## Ruthenium-doped crystals: distance to the site's neighbours, maximum gap near the Fermi level and maximum atomic spin moment

Below are 6 ruthenium-doped crystals with their distance to the site's neighbours, maximum gap near the Fermi level and maximum atomic spin moment. All values come from PBEsol calculations run in the unnamed plane-wave code.

```
crystal  crystal structure                      defect  mean distance to neighbours (Å)  max. gap near the Fermi level (eV)  max. spin moment of an atom (μB)
SnO2              P4_2/mnm  Ru-doped, cell of 24 atoms                           1.9952                                0.29                              1.20
MgMn4O6                P-1  Ru-doped, cell of 33 atoms                           2.0690                                0.33                              3.65
V2O5                  Pmmn  Ru-doped, cell of 28 atoms                           1.8787                                0.82                              0.37
GaN            zinc blende  Ru-doped, cell of 32 atoms                           1.9928                                1.29                              0.37
LaNbO4              I4_1/a  Ru-doped, cell of 48 atoms                           1.8298                                1.63                              0.48
LaAlO3                R-3c  Ru-doped, cell of 40 atoms                           2.0069                                2.06                              0.61
```

- Sorting by distance to the site's neighbours roughly sorts by maximum atomic spin moment too: a larger distance to the site's neighbours mostly goes with a larger maximum atomic spin moment.
- Compare Ru-doped GaN and Ru-doped LaNbO4: the distance to the site's neighbours of Ru-doped GaN is larger (1.9928 Å against 1.8298 Å), while its maximum atomic spin moment of 0.37 μB is smaller than the 0.48 μB of Ru-doped LaNbO4.
- Ru-doped MgMn4O6 has the largest distance to the site's neighbours, at 2.0690 Å. Ru-doped LaNbO4 has the smallest, at 1.8298 Å.